Crystals of the CsCl type: volume per atom and maximum zone-centre phonon frequency without LO shift

This table contains volume per atom and maximum zone-centre phonon frequency without LO shift of 9 crystals of the CsCl type. The values come from SevenNet-0 calculations run in SevenNet 0.13.0. The mean atomic mass is not a calculated result. It follows from the chemical formula.

<table>
<tr><th>crystal</th><th>mean atomic mass (u)</th><th>volume per atom (Å³)</th><th>max. phonon at Γ, no LO shift (cm⁻¹)</th></tr>
<tr><td>LaSm</td><td>144.63</td><td>35.620</td><td>67.4</td></tr>
<tr><td>HfCo</td><td>118.71</td><td>15.700</td><td>81.7</td></tr>
<tr><td>WMo</td><td>139.90</td><td>16.067</td><td>103.4</td></tr>
<tr><td>TiCo</td><td>53.40</td><td>13.213</td><td>147.3</td></tr>
<tr><td>FePt</td><td>125.46</td><td>14.341</td><td>163.1</td></tr>
<tr><td>FePd</td><td>81.13</td><td>14.244</td><td>163.7</td></tr>
<tr><td>FeRu</td><td>78.46</td><td>13.093</td><td>165.0</td></tr>
<tr><td>GaCo</td><td>64.33</td><td>11.966</td><td>193.4</td></tr>
<tr><td>FeNi</td><td>57.27</td><td>11.538</td><td>275.4</td></tr>
</table>

The largest volume per atom in the table belongs to LaSm (35.620 Å³), the smallest to FeNi (11.538 Å³). Where the maximum zone-centre phonon frequency without LO shift is higher, the volume per atom is usually smaller.

WMo and HfCo do not follow this tendency. WMo has the higher maximum zone-centre phonon frequency without LO shift (103.4 cm⁻¹ against 81.7 cm⁻¹), but its volume per atom is larger (16.067 Å³ against 15.700 Å³). Along the series FeNi 11.538 Å³, FePd 14.244 Å³, FePt 14.341 Å³, where one element moves down its group, the volume per atom rises at each step.